This table contains 6 crystals of space group Imm2 that contain antimony together with their bulk modulus, minimum optical phonon frequency, mean nearest-neighbour distance and maximum zone-centre phonon frequency without LO shift. None of the values were taken from elsewhere, since I calculated all of them with PBE in the unnamed plane-wave code.

| crystal | bulk modulus (GPa) | min. optical phonon at Γ (cm⁻¹) | mean nearest-neighbour distance (Å) | max. phonon at Γ, no LO shift (cm⁻¹) |
|---|---|---|---|---|
| In5Sb4As | 38 | 34.70 | 2.80 | 194.3 |
| GaIn2Sb3 | 39 | 40.19 | 2.75 | 193.0 |
| Ca3Al2GaSb | 41 | 56.35 | 2.87 | 377.7 |
| AlIn2SbAs2 | 49 | 45.29 | 2.63 | 317.8 |
| Al2GaSb2As | 52 | 64.76 | 2.56 | 334.5 |
| Al2Ga3SbAs4 | 59 | 51.80 | 2.51 | 360.2 |

When I compared the minimum optical phonon frequency with the maximum zone-centre phonon frequency without LO shift, a higher minimum optical phonon frequency was most of the time linked to a higher maximum zone-centre phonon frequency without LO shift. For GaIn2Sb3 and In5Sb4As, the relation is reversed. The minimum optical phonon frequency of GaIn2Sb3 is higher (40.19 cm⁻¹ against 34.70 cm⁻¹), but its maximum zone-centre phonon frequency without LO shift is lower (193.0 cm⁻¹ against 194.3 cm⁻¹). For the 3 crystals that contain indium, I got a mean maximum zone-centre phonon frequency without LO shift of 235.0 cm⁻¹, compared with 357.5 cm⁻¹ for all other crystals in the table. Of all the crystals in the table, Ca3Al2GaSb has the highest maximum zone-centre phonon frequency without LO shift (377.7 cm⁻¹) and GaIn2Sb3 the lowest (193.0 cm⁻¹).